**Point defects in crystals that contain silicon: density of states near the Fermi level and maximum shift of a host atom**

For 10 point defects in crystals that contain silicon, density of states near the Fermi level and maximum shift of a host atom were calculated with PBEsol using GPAW. The results are given below.

```
crystal,crystal structure,defect,DOS within 0.4 eV of the Fermi level (states/eV per atom),max. shift of a host atom (Å)
ZrTi3Si8,C222,"Si-on-Ti antisite (site 1 of 2), cell of 24 atoms",0.39,0.172
HfSi,Pnma,"Si interstitial, cell of 33 atoms",0.34,0.317
Rh3Si2,P-3m1,"O interstitial, cell of 31 atoms",0.33,0.234
WSiC2,P3m1,"Si-on-C antisite (next to 4 Si), cell of 32 atoms",0.33,0.637
ZrCuSiP,P4/nmm,"Zr vacancy, cell of 31 atoms",0.26,0.068
Si2GeC,P6_3mc,"Si vacancy (3-fold site), cell of 31 atoms",0.19,1.870
Si4Ge3Sn2C3,P3m1,"Si vacancy (site 2 of 4), cell of 35 atoms",0.18,0.458
Si8GeC3,P3m1,"Si vacancy (site 6 of 8), cell of 35 atoms",0.18,0.411
SiGe2C,R3m,"Si-on-C antisite, cell of 28 atoms",0.16,0.377
Si3Ge2C,Imm2,"Ge-on-Si antisite (next to 1 C), cell of 30 atoms",0.10,0.061
```

Sorting the entries by maximum shift of a host atom does not produce any clear trend in density of states near the Fermi level. The largest maximum shift of a host atom in the table belongs to the Si vacancy in Si2GeC (1.870 Å), the smallest to the Ge-on-Si antisite in Si3Ge2C (0.061 Å).